Here we compare 10 point defects in crystals that contain antimony by their distance to the site's neighbours and change in volume per atom. The values are not measured but calculated, with r2SCAN in VASP 6.6.1.

| crystal | crystal structure | defect | mean distance to neighbours (Å) | change in volume (%) |
|---|---|---|---|---|
| AlGa2Sb2As | P3m1 | Sn-doped, cell of 24 atoms | 2.761 | 2.428 |
| PtSb2 | Pa-3 | 12.5% Pb | 2.810 | 1.713 |
| Ga3Sb2As | I-4m2 | Sn-doped, cell of 30 atoms | 2.637 | 1.444 |
| GeSnSb2 | I-42d | 25% Bi | 3.147 | 1.440 |
| Al2Ga3Sb5 | Cm | 16.7% Mg | 2.765 | 1.395 |
| SrCu2Sb2 | P4/nmm | 25% Cd | 2.673 | 0.107 |
| Al3SbAsP | P3m1 | 16.7% Si | 2.476 | −0.224 |
| In3SbP2 | P3m1 | Sn-doped, cell of 24 atoms | 2.762 | −0.258 |
| PtBiSb | R3 | 25% In | 2.815 | −0.929 |
| AuSb2 | Pa-3 | Cu-doped, cell of 24 atoms | 2.688 | −1.615 |

Of all the crystals listed, Sn-doped AlGa2Sb2As has the largest change in volume per atom (2.428 %) and Cu-doped AuSb2 the smallest (−1.615 %). Ordering the crystals by distance to the site's neighbours does not bring any evident order to their change in volume per atom. Dividing the table into the 3 crystals that contain gallium and those that do not gives mean change in volume per atom values of 1.756 % and 0.033 % respectively. The distance to the site's neighbours of Sn-doped AlGa2Sb2As (2.761 Å) is close to that of Sn-doped In3SbP2 (2.762 Å). Their change in volume per atom, however, differs clearly: 2.428 % against −0.258 %.